# Exercise: net spin moment per atom and formation energy for a set of crystals that contain oxygen

The net spin moment per atom and formation energy of 9 crystals that contain oxygen appear in the table that follows. They come from calculations with PBE, carried out in Quantum ESPRESSO. We should add that the mean atomic mass comes from the formula of each crystal rather than from the calculations.

| crystal | mean atomic mass (u) | net moment per atom (μB) | formation energy (eV/atom) |
|---|---|---|---|
| FeRuBi2O6 (Cm) | 67.09 | 0.584 | −0.97 |
| GaFeSb2O6 (R3) | 46.51 | 0.500 | −1.31 |
| Mn3CrO6 (R3) | 31.28 | 0.300 | −1.71 |
| La2ZnMo3O10 (I-4m2) | 49.44 | 0.089 | −2.21 |
| Sr2ZrRuO6 (P4/mbm) | 46.35 | 0.199 | −2.54 |
| TiNbO4 (R-3m) | 34.13 | 0.167 | −2.56 |
| BaSrZrMnO6 (Pmmm) | 46.71 | 0.300 | −2.74 |
| La3Al2RuO9 (P4/mmm) | 47.72 | 0.055 | −2.82 |
| La2ScTiO6 (I4/m) | 46.66 | 0.095 | −3.31 |

The largest net spin moment per atom in the table belongs to FeRuBi2O6, at 0.584 μB, and the smallest to La3Al2RuO9, at 0.055 μB. As a general tendency, where the formation energy is higher, the net spin moment per atom is larger too. Compare La2ZnMo3O10 with BaSrZrMnO6. The formation energy of La2ZnMo3O10 is higher (−2.21 eV/atom against −2.74 eV/atom), while its net spin moment per atom is smaller (0.089 μB against 0.300 μB). Averaged over the 3 crystals that contain lanthanum, the net spin moment per atom comes to 0.080 μB, compared with 0.342 μB for the rest.